The table holds calculated mean nearest-neighbour distance and density for 7 crystals of space group F-43m. The method was SevenNet-0, and the program was SevenNet. Unlike the other values, the mean atomic mass follows directly from the formula.

| crystal | mean atomic mass (u) | mean nearest-neighbour distance (Å) | density (g/cm³) |
|---|---|---|---|
| MnNiRhSn | 84 | 2.681 | 9.4 |
| TiNbCu4 | 66 | 2.561 | 8.2 |
| BaNaHfBiO6 | 64 | 2.256 | 7.2 |
| CaMgRh4O8 | 43 | 2.088 | 5.8 |
| SrMgHfTiO6 | 43 | 2.135 | 5.6 |
| MgGa2N2F2 | 33 | 1.975 | 4.3 |
| Cr4AlCuS8 | 40 | 2.317 | 3.7 |

Of all the crystals, MnNiRhSn has the largest mean nearest-neighbour distance. It is 2.681 Å. At the other end stands MgGa2N2F2, with 1.975 Å. Crystals with a larger mean nearest-neighbour distance mostly have a higher mean atomic mass as well. Compare Cr4AlCuS8 and CaMgRh4O8. The mean nearest-neighbour distance is larger for Cr4AlCuS8, 2.317 Å against 2.088 Å. Still, the mean atomic mass of Cr4AlCuS8 is lower, 40 u against 43 u.